## Films with (010) faces: electron affinity, ionisation energy and minimum direct gap

Table 1 lists the electron affinity, ionisation energy and minimum direct gap of 7 films with (010) faces, calculated at the HSE06 level with VASP. Structural relaxation had been carried out beforehand with PBE.

```
crystal       crystal structure    film  electron affinity (eV)  ionisation energy (eV)  minimum direct gap (eV)
TiSiO4(010)                Cmmm  15.9 Å                     6.2                     8.6                      2.4
NbVO5(010)                   Cm   9.3 Å                     4.7                     7.9                      3.3
TiO2(010)                  Pnma   7.5 Å                     4.0                     8.8                      4.8
GeSnN2(010)                Ima2  11.7 Å                     3.6                     4.8                      1.7
Pb5TeS4(010)               C2/m   8.6 Å                     3.3                     5.1                      1.9
PbF2(010)                  Pnma   7.8 Å                     2.0                     7.7                      5.7
ScGaN2(010)                Pmmn   9.0 Å                     1.9                     4.8                      3.1
```

At 6.2 eV, the electron affinity of TiSiO4(010) is the largest in the table. That of ScGaN2(010), 1.9 eV, is the smallest. With few exceptions, the electron affinity is larger where the ionisation energy is higher. One departure from this trend involves PbF2(010) and GeSnN2(010): although the ionisation energy of PbF2(010) is higher (7.7 eV versus 4.8 eV), its electron affinity, 2.0 eV, is smaller than that of GeSnN2(010), 3.6 eV.